Computed bulk modulus, effective hole mass and effective electron mass, crystals of space group R3m

The table lists the bulk modulus, effective hole mass and effective electron mass of 12 crystals of space group R3m, calculated with PBEsol in CP2K.

```
crystal     bulk modulus (GPa)  hole mass (mₑ)  electron mass (mₑ)
KPO3                     14.98           2.888                0.63
MgAlInO4                159.76           2.477                0.29
RbBrO3                   19.89           2.383                0.73
K4CdAsP                  15.99           1.915                0.24
BaSnPCl                  24.84           0.880                0.34
Al2CS                    96.26           0.490                0.31
GaAlP2                   84.40           0.251                0.31
GaBAsP                  100.41           0.209                0.30
Ge4SnTe2S3               45.79           0.164                0.16
GaAlAs2                  67.47           0.131                0.05
ZnCd4Te5                 43.81           0.120                0.05
GePbTeS                  42.13           0.119                0.14
```

Sorting by bulk modulus gives no clear ordering of the effective electron mass. The extremes of bulk modulus are 159.76 GPa for MgAlInO4 and 14.98 GPa for KPO3.